Computed values for crystals that contain mercury: elastic constant C44, elastic constant C33, elastic constant C11 and maximum zone-centre phonon frequency without LO shift

The following table contains the elastic constant C44, elastic constant C33, elastic constant C11 and maximum zone-centre phonon frequency without LO shift of 12 crystals that contain mercury. None of the values are measured. They were obtained from calculations with PET-OMAD-S in UPET. Whether all of these crystals can be prepared is not something calculations of this kind can show. Some of them have so far been described only in theory.

```
crystal,structure,C44 (GPa),C33 (GPa),C11 (GPa),"max. phonon at Γ, no LO shift (cm⁻¹)"
HgAs2O6,P-31m,18.94,146.6,287,699.82
Mg2HgPt,P6_3/mmc,15.14,144.1,133,330.50
Mg3HgS4,P-4m2,25.00,65.4,85,377.34
Zn3Hg3TeSe2S3,P31m,16.08,106.2,82,293.60
Mg3ZnHg2S6,P3m1,14.38,93.8,82,385.75
MgHgS2,P6_3mc,12.84,88.3,80,371.13
Zn3HgTe2S2,P3m1,17.16,112.4,73,303.42
Hg5Te3Se2,R3m,10.26,71.5,64,164.49
Sr2AlCdHg4,R-3m,6.04,56.8,52,136.44
HgAl2Se4,I-4,27.91,52.9,52,369.96
Ga2HgSe4,I-4,28.04,53.3,50,250.38
K4HgP2,R-3m,5.15,41.4,30,327.24
```

Among the crystals in the table, HgAs2O6 has the highest elastic constant C33, at 146.6 GPa, and K4HgP2 the lowest, at 41.4 GPa. A higher elastic constant C33 usually goes together with a higher elastic constant C11 in this table. The comparison of Zn3HgTe2S2 with Mg3HgS4 runs against this pattern. Although Zn3HgTe2S2 has a higher elastic constant C33 (112.4 GPa versus 65.4 GPa), its elastic constant C11 of 73 GPa is lower than that of Mg3HgS4 (85 GPa).